## Crystals of the NiAs type: calculated mean nearest-neighbour distance, lattice parameter c, density and Fermi velocity

The following table reports the mean nearest-neighbour distance, lattice parameter c, density and Fermi velocity of 6 crystals of the NiAs type. All values were computed at the OFR2 level with VASP 6.6.1.

```
crystal  mean nearest-neighbour distance (Å)   c (Å)  density (g/cm³)  mean Fermi velocity (×10⁵ m/s)
AuSn                                   2.821  5.5619           11.612                           11.37
BeTe                                   2.672  6.0266            5.948                            5.30
TiS                                    2.465  6.4290            4.549                            2.67
NbS                                    2.514  6.6264            6.746                            5.34
HfS                                    2.594  7.0298           10.516                            5.19
TiTe                                   2.772  7.1773            7.000                            2.09
```

The lattice parameter c tends to be smaller where the Fermi velocity is higher, although the trend is not strict. An exception is NbS: its Fermi velocity (5.34 ×10⁵ m/s) is higher than that of BeTe (5.30 ×10⁵ m/s), yet its lattice parameter c (6.6264 Å) is larger than that of BeTe (6.0266 Å). The Fermi velocity ranges from 2.09 ×10⁵ m/s for TiTe to 11.37 ×10⁵ m/s for AuSn.